## Crystals of space group Fm-3m: calculated longitudinal speed of sound and Debye temperature

Calculations with PET-MAD-S 1.6 in UPET 0.3.1 provide the longitudinal speed of sound and Debye temperature of the 16 crystals of space group Fm-3m compiled below.

\begin{tabular}{lrr}
\hline
crystal & longitudinal speed of sound (km/s) & elastic Debye temperature (K) \\
\hline
Ti6AlInC2 & 7.0 & 513 \\
K2MgZnF6 & 6.3 & 500 \\
CsKMg2F6 & 5.7 & 470 \\
Ba2YTaO6 & 6.0 & 459 \\
Rh7Sn & 5.6 & 418 \\
HfTaIr6 & 5.0 & 405 \\
Mg2CuAuF6 & 5.0 & 374 \\
Y6Tl2SiC & 4.6 & 295 \\
Cs2NaAlCl6 & 3.6 & 234 \\
BaSrIn6 & 3.0 & 189 \\
Cs2NaLaCl6 & 3.2 & 185 \\
BaSrSn6 & 3.2 & 184 \\
Cs2CdPbCl6 & 3.3 & 178 \\
Cs2RbBiH6 & 2.6 & 178 \\
Cs2CdPbI6 & 2.4 & 116 \\
Cs2SnI6 & 1.8 & 91 \\
\hline
\end{tabular}

The lowest Debye temperature in the table is that of Cs2SnI6 (91 K), and the highest Debye temperature is that of Ti6AlInC2 (513 K). Across the table, longitudinal speed of sound and Debye temperature tend to increase together: crystals with a higher longitudinal speed of sound mostly have a higher Debye temperature. Comparing Cs2CdPbCl6 with BaSrIn6 gives a counterexample. The longitudinal speed of sound of Cs2CdPbCl6 (3.3 km/s) exceeds that of BaSrIn6 (3.0 km/s), while the Debye temperature of Cs2CdPbCl6 (178 K) is lower than that of BaSrIn6 (189 K). For the 3 crystals that contain magnesium, the Debye temperature averages 448 K. The other crystals average 265 K.